### Mean nearest-neighbour distance, density of states near the Fermi level, maximum atomic spin moment and density of crystals of three elements: calculated values

The mean nearest-neighbour distance, density of states near the Fermi level, maximum atomic spin moment and density of 7 crystals of three elements were obtained from PBE calculations performed with Quantum ESPRESSO and are collected in the table.

```
crystal    structure  mean nearest-neighbour distance (Å)  DOS within 0.2 eV of the Fermi level (states/eV per atom)  max. spin moment of an atom (μB)  density (g/cm³)
CoBC           P-6m2                                1.848                                                        1.0                              1.62              5.8
Sr2Ni2O5      P4/mmm                                2.025                                                        0.9                              1.11              5.5
Fe2Co3Au3      P-4m2                                2.621                                                        0.8                              3.02             13.2
CoNiSi          P3m1                                2.327                                                        0.7                              0.13              7.5
Ti2FeS4         C2/m                                2.388                                                        0.6                              2.44              4.1
MnAl4Ag       I4/mmm                                2.585                                                        0.4                              1.43              4.3
SrRuO3          Imma                                2.101                                                        0.4                              1.08              6.3
```

Among the crystals listed, the density is highest for Fe2Co3Au3, at 13.2 g/cm³, and lowest for Ti2FeS4, at 4.1 g/cm³. No systematic dependence of the density of states near the Fermi level on the density can be discerned from these data. Averaged over the 3 crystals that contain cobalt, the density is 8.8 g/cm³. For the remaining crystals, the average is 5.0 g/cm³.